## Calculated elastic constant C12, effective hole mass and Young's modulus of crystals of space group I-42d

This table holds calculated elastic constant C12, effective hole mass and Young's modulus for 7 crystals of space group I-42d. The method was HSE06, and the program was VASP.

```
crystal  C12 (GPa)  hole mass (mₑ)  Young's modulus (GPa)
CdSiP2          60            0.30                    112
GaAgSe2         47            0.31                     53
Ga2SiSe         46            0.22                     94
MgPbP2          45            0.24                     69
AlCuTe2         39            0.33                     67
AlAgTe2         36            0.33                     48
SiO2           -47            2.51                     69
```

Top of the range in effective hole mass: SiO2, 2.51 mₑ. Bottom: Ga2SiSe, 0.22 mₑ. A larger effective hole mass usually goes with a lower elastic constant C12 in this table. Compare CdSiP2 and Ga2SiSe. CdSiP2 has the larger effective hole mass, 0.30 mₑ against 0.22 mₑ. Its elastic constant C12, 60 GPa, is still higher than the 46 GPa of Ga2SiSe. Group 1: the 3 crystals that contain silicon, mean effective hole mass 1.01 mₑ. Group 2: all others, mean effective hole mass 0.30 mₑ.